Computed density of states near the Fermi level, work function and mean nearest-neighbour distance for films that contain tantalum

For 13 films that contain tantalum, we calculated the density of states near the Fermi level, work function and mean nearest-neighbour distance with PBE, using the unnamed plane-wave code, and the results are collected in the table below.

```
crystal             crystal structure                     film  DOS within 0.2 eV of the Fermi level (states/eV per atom)  work function (eV)  mean nearest-neighbour distance (Å)
LiZrTa(10-10)                P6_3/mmc                   12.4 Å                                                      1.065                3.32                               2.7141
HfTaC2(11-20)                    R-3m                    6.4 Å                                                      0.423                3.75                               2.1193
TaMoCN(11-20)                    P3m1                    7.3 Å                                                      0.411                3.86                               2.0926
TiTa2NbC4(11-20)                  R3m                    7.9 Å                                                      0.363                3.89                               2.1285
ZrHf2Ta3N6(10-10)               P-62m                   13.7 Å                                                      0.420                4.05                               2.1675
ZrTaW2Si4(010)                      –  10 Å, Ta at the surface                                                      0.883                4.08                               2.4956
Ta5Nb10C6N9(10-10)                  –    7 Å, C at the surface                                                      0.593                4.17                               2.1531
HfTa2C3(001)                     Immm                   19.2 Å                                                      0.284                4.19                               2.2286
TaSi2(0001)                         –  11 Å, Ta at the surface                                                      0.734                4.19                               2.5943
TaWSi2Ge2(100)                      –   8 Å, Ge at the surface                                                      0.683                4.32                               2.6088
Ta2NbSi2Ge4(001)                 C222                   13.4 Å                                                      0.697                4.35                               2.6360
Ta3Mo2N5(11-20)                     –   7 Å, Mo at the surface                                                      0.664                4.47                               2.1384
TaPtWSi2Ge(100)                     –   8 Å, Pt at the surface                                                      0.667                4.78                               2.6377
```

In general, the mean nearest-neighbour distance is larger where the density of states near the Fermi level is higher, although the trend is not strict. The trend does not hold for HfTaC2(11-20) and HfTa2C3(001). Although the density of states near the Fermi level of HfTaC2(11-20), 0.423 states/eV per atom, is higher than that of HfTa2C3(001), 0.284 states/eV per atom, its mean nearest-neighbour distance is smaller, at 2.1193 Å against 2.2286 Å. The density of states near the Fermi level of Ta3Mo2N5(11-20) (0.664 states/eV per atom) is close to that of TaPtWSi2Ge(100) (0.667 states/eV per atom), whereas their mean nearest-neighbour distance is clearly different (2.1384 Å and 2.6377 Å).